**Results for films with (100) faces: work function and density of states near the Fermi level**

Here you will find 21 films with (100) faces together with their work function and density of states near the Fermi level. Every value comes from an r2SCAN calculation run in VASP. Before these calculations, the crystal structures had been relaxed with PBEsol.

```
crystal           crystal structure                     film  work function (eV)  DOS within 0.2 eV of the Fermi level (states/eV per atom)
HfH2(100)                    I4/mmm                    8.7 Å                3.13                                                       0.35
SrSnP(100)                   P4/nmm                    6.5 Å                3.34                                                       0.24
CaSi(100)                      Cmcm                    9.0 Å                3.58                                                       0.48
Ti2SiGe(100)                   C2/m                    8.7 Å                3.71                                                       0.67
Rb3Ba2O10(100)                    –  10 Å, Ba at the surface                3.78                                                       1.82
TiAg(100)                    P4/nmm                    4.3 Å                3.83                                                       1.35
SrPd2Ge2(100)                I4/mmm                    8.7 Å                3.84                                                       0.54
BaIn4(100)                   I4/mmm                    7.4 Å                3.88                                                       0.68
LaRh2B2C(100)                I4/mmm                    5.8 Å                3.89                                                       0.36
ScAu2(100)                   I4/mmm                    8.8 Å                3.95                                                       0.51
Ta2WMo2(100)                   C2/m                   13.0 Å                3.96                                                       0.65
TaW(100)                       C2/m                    6.4 Å                4.00                                                       1.05
CeNi2B2C(100)                I4/mmm                    3.6 Å                4.03                                                       1.47
TiVSi2(100)                    Immm                    5.1 Å                4.10                                                       0.69
Zr4ZnPt(100)                   C2/m                   21.7 Å                4.16                                                       0.94
Co3Pd(100)                     Imm2                    7.7 Å                4.36                                                       0.73
TiNbSi3Ge(100)                   C2                    4.2 Å                4.43                                                       0.45
NbSiAs(100)                  P4/nmm                    5.2 Å                4.59                                                       0.69
Al6Co2RhRu3(100)               P2/m                   12.4 Å                4.81                                                       0.60
NiSi(100)                      Pmmn                    8.9 Å                4.84                                                       0.36
CoReB(100)                        –   8 Å, Co at the surface                5.34                                                       0.79
```

We see no clear connection between work function and density of states near the Fermi level across these crystals. The highest density of states near the Fermi level in this set belongs to Rb3Ba2O10(100) (1.82 states/eV per atom). The lowest belongs to SrSnP(100) (0.24 states/eV per atom). CeNi2B2C(100) and TiVSi2(100) have nearly the same work function (4.03 eV and 4.10 eV), but their densities of states near the Fermi level clearly differ: 1.47 states/eV per atom against 0.69 states/eV per atom.